# A table of band gaps for crystals that contain tellurium

For this exercise we took 7 crystals that contain tellurium and calculated their band gaps with r2SCAN+D3(BJ), using the unnamed plane-wave code. The results are in the table. All structures had been relaxed with PBEsol before we ran the calculations described here. We did not calculate the mean atomic mass. It came straight from the formula of each crystal.

| crystal | structure | band gap (eV) | mean atomic mass (u) |
|---|---|---|---|
| Be7HgTe2Se6 | Amm2 | 2.26 | 62.0 |
| Mg7HgTe2Se6 | Amm2 | 1.96 | 68.7 |
| MgZn4Te5 | R3m | 1.92 | 92.4 |
| ZnTe | zinc blende | 1.91 | 96.5 |
| RbTlTe | Pnma | 1.51 | 139.1 |
| Zn7HgTe2Se6 | Amm2 | 1.20 | 86.7 |
| CsTe2O6 | R-3m | 0.59 | 53.8 |

Sorting the crystals by mean atomic mass did not put the band gap in any clear order.

These results did not show whether each of the crystals can be made in practice, and some of them exist only on paper.